This page collects the mean nearest-neighbour distance and formation energy of 10 crystals that contain zirconium, as calculated with r2SCAN in VASP 6.6.1. No calculation is needed for the mean atomic mass, which is fixed by the chemical formula.

| crystal | mean nearest-neighbour distance (Å) | formation energy (eV/atom) | mean atomic mass (u) |
|---|---|---|---|
| CaZrAl8 (C2/m) | 2.727 | -0.149 | 35 |
| ZrVMnOs (F-43m) | 2.676 | -0.185 | 97 |
| ZrHf3Si8 (Amm2) | 2.556 | -0.583 | 71 |
| Zr7NiSi8 (Pm) | 2.557 | -0.788 | 58 |
| Zr2InN (P6_3/mmc) | 2.487 | -1.251 | 78 |
| ZrTiSe4 (C2/m) | 2.524 | -1.258 | 76 |
| ZrSnO3 (cubic perovskite) | 2.245 | -2.523 | 52 |
| ZrTiSn2O6 (P4mm) | 2.024 | -2.560 | 47 |
| Zr2WSiO8 (R3m) | 1.779 | -2.754 | 44 |
| ZrSiO4 (I4_1/amd) | 1.710 | -3.470 | 31 |

On the whole, crystals with a larger mean nearest-neighbour distance also have a higher formation energy, though the trend is not strict. Comparing Zr7NiSi8 and ZrHf3Si8 shows an exception. The mean nearest-neighbour distance is larger for Zr7NiSi8 (2.557 Å) than for ZrHf3Si8 (2.556 Å). The formation energy, however, is lower for Zr7NiSi8 (-0.788 eV/atom) than for ZrHf3Si8 (-0.583 eV/atom). It should be kept in mind that this sort of calculation does not establish whether the crystals can be made, and some are purely hypothetical.